Below are the longitudinal speed of sound and band gap of 9 crystals that contain carbon, all calculated with GFN1-xTB in tblite.

\begin{tabular}{lrrr}
\hline
crystal & structure & longitudinal speed of sound (km/s) & band gap (eV) \\
\hline
GeC7 & P-43m & 12.891 & 4.5 \\
Ge3C5 & P-43m & 8.525 & 2.4 \\
Si9Ge2PbC12 & P3m1 & 8.995 & 2.1 \\
ZrSi3C4 & Amm2 & 8.452 & 1.2 \\
Si3Ge2SnC2 & P3m1 & 5.842 & 0.0 \\
TaSi4C5 & Cm & 7.738 & 0.0 \\
Si5SnC2 & Amm2 & 6.819 & 0.0 \\
Si3Ge3SnC & Cm & 5.775 & 0.0 \\
Ge5C3 & P-43m & 6.219 & 0.0 \\
\hline
\end{tabular}

In terms of longitudinal speed of sound, the range runs from 5.775 km/s for Si3Ge3SnC up to 12.891 km/s for GeC7. Crystals with a larger band gap mostly have a higher longitudinal speed of sound as well, though not in every case. Against this, Ge3C5 has a larger band gap than Si9Ge2PbC12 (2.4 eV against 2.1 eV), while its longitudinal speed of sound is lower: 8.525 km/s against 8.995 km/s. Taking the 3 crystals that contain tin, the mean longitudinal speed of sound is 6.145 km/s, against 8.803 km/s for the rest.